Using VASP with PBE, density of states near the Fermi level, maximum shift of a host atom and defect formation energy were calculated for 9 nickel vacancies. The table gives the results.

```
crystal       crystal structure                                                      defect  DOS within 0.4 eV of the Fermi level (states/eV per atom)  max. shift of a host atom (Å)  defect formation energy (eV)
Zr2Ni                    I4/mcm                                Ni vacancy, cell of 23 atoms                                                      1.204                          0.072                         1.940
FeNi                       R-3m                                Ni vacancy, cell of 31 atoms                                                      1.098                          0.039                         1.904
InNi4Sb                   P-6m2  Ni vacancy (next to 2 In, 6 Ni and 3 Sb), cell of 35 atoms                                                      0.666                          0.140                        −0.273
Ni2P                      P-62m                  Ni vacancy (4-fold site), cell of 26 atoms                                                      0.572                          0.153                         0.135
NiAsSe                    P2_13                                Ni vacancy, cell of 23 atoms                                                      0.443                          0.064                         1.670
Ti2TaAl11Ni2               P4mm                Ni vacancy (next to 12 Al), cell of 31 atoms                                                      0.437                          0.101                         2.295
Al3Ni2                    P-3m1                                Ni vacancy, cell of 29 atoms                                                      0.307                          0.080                         2.012
CoNiSi4                I4_1/amd                                Ni vacancy, cell of 23 atoms                                                      0.253                          0.112                         2.499
LiAl2Ni                 Heusler                                Ni vacancy, cell of 31 atoms                                                      0.251                          0.031                         2.547
```

At 2.547 eV, the defect formation energy of the Ni vacancy in LiAl2Ni is the highest in the set, while the Ni vacancy in InNi4Sb sits at the bottom with −0.273 eV. Sorting by density of states near the Fermi level puts the crystals roughly, but not strictly, in order of falling defect formation energy. Not every pair fits. The Ni vacancy in Zr2Ni has 1.204 states/eV per atom for the density of states near the Fermi level and the Ni vacancy in Ni2P has 0.572 states/eV per atom, but the defect formation energy of the Ni vacancy in Zr2Ni (1.940 eV) is higher than that of the Ni vacancy in Ni2P (0.135 eV). Mean defect formation energy: 2.285 eV for the 3 crystals that contain aluminium, 1.312 eV for all others.